# Computed minimum direct gaps of crystals of space group P3m1

This table collects calculated values of minimum direct gaps for 11 crystals of space group P3m1. The calculations used r2SCANh as implemented in VASP. The calculations start from structures relaxed with another method, PBE. The column of mean atomic masses is taken from the formulas rather than computed.

```
crystal     minimum direct gap (eV)  mean atomic mass (u)
Ga2InSbAs2                     0.23                 87.64
In2AsP                         0.77                 83.88
Ga2AsP                         1.62                 61.34
Pb2TeSe                        1.79                155.24
Al2GaAs3                       1.91                 58.08
TiSiC2                         2.24                 24.99
ScCuS2                         2.48                 43.16
MgZn2O3                        2.57                 33.84
Al2AsP                         2.85                 39.96
Al2GaP3                        2.99                 36.10
AlBN2                          6.24                 16.45
```

Crystals with a higher mean atomic mass tend to have a smaller minimum direct gap. Compare Al2AsP with TiSiC2. The mean atomic mass is 39.96 u for Al2AsP and 24.99 u for TiSiC2. The minimum direct gap, however, is 2.85 eV for Al2AsP and 2.24 eV for TiSiC2, so it is larger for Al2AsP.